Computed work function, density of states near the Fermi level and energy above the bulk of sheets that contain rhenium

Here are 9 sheets that contain rhenium with their work function, density of states near the Fermi level and energy above the bulk. None of these numbers were measured. They come from PBE+D3(BJ) calculations run in VASP.

```
crystal            form  work function (eV)  DOS within 0.2 eV of the Fermi level (states/eV per atom)  energy above the bulk (J/m²)
Ta2ReMoS8  single layer               5.431                                                       0.35                         0.558
ReMo4S10   single layer               4.246                                                       0.37                         0.561
ReMo2S6    single layer               4.227                                                       0.50                         0.572
ReWS4      single layer               4.362                                                       0.49                         0.578
ReMoS4         2 layers               4.393                                                       0.47                         0.587
ReW2MoS8   single layer               4.014                                                       0.53                         0.590
ReMoSe4        3 layers               4.208                                                       0.42                         0.600
ReWSe4         3 layers               4.145                                                       0.38                         0.600
ReW2S6         2 layers               3.980                                                       0.48                         0.624
```

Crystals with a higher energy above the bulk mostly have a smaller work function. The rule is not strict, though. ReMoS4 and ReMo4S10 go against the trend. The energy above the bulk is 0.587 J/m² for ReMoS4 and 0.561 J/m² for ReMo4S10. But the work function is 4.393 eV for ReMoS4 and 4.246 eV for ReMo4S10, so it is larger for ReMoS4.